Table of minimum direct gap, ionisation energy and electron affinity for films with (100) faces

Below are minimum direct gap, ionisation energy and electron affinity of 11 films with (100) faces. We calculated them with VASP 6.6.1 at the SCAN level. All calculations start from structures relaxed with r2SCAN.

| crystal | crystal structure | film | minimum direct gap (eV) | ionisation energy (eV) | electron affinity (eV) |
|---|---|---|---|---|---|
| SiGeO4(100) | Cmmm | 9.1 Å | 3.23 | 8.190 | 4.96 |
| HfO2(100) | Pca2_1 | 10.4 Å | 4.59 | 7.449 | 2.86 |
| ZrHfTi2O8(100) | Imm2 | 10.1 Å | 2.03 | 7.441 | 5.41 |
| Cd2Sn3O8(100) | C2/m | 10.6 Å | 2.15 | 6.587 | 4.44 |
| Cd3SeS2(100) | Imm2 | 8.4 Å | 1.92 | 6.179 | 4.26 |
| AlIn2SbAs2(100) | Imm2 | 4.4 Å | 1.55 | 5.292 | 3.74 |
| RbAuI3(100) | C2/m | 11.7 Å | 1.05 | 5.287 | 4.34 |
| RbKS3(100) | Cmc2_1 | 7.4 Å | 2.01 | 4.745 | 2.73 |
| SiSn(100) | Imm2 | 8.4 Å, H-capped | 1.32 | 4.704 | 3.39 |
| SiGe(100) | Ama2 | 9.8 Å, H-capped | 1.21 | 4.671 | 3.46 |
| Si3Sn(100) | P2/m | 22.8 Å, H-capped | 0.56 | 4.435 | 3.94 |

The ionisation energy tends to follow the minimum direct gap. Higher values of one mostly come with higher values of the other. RbKS3(100) breaks the pattern when set beside AlIn2SbAs2(100). Its minimum direct gap is larger (2.01 eV against 1.55 eV). Its ionisation energy, however, is lower (4.745 eV against 5.292 eV).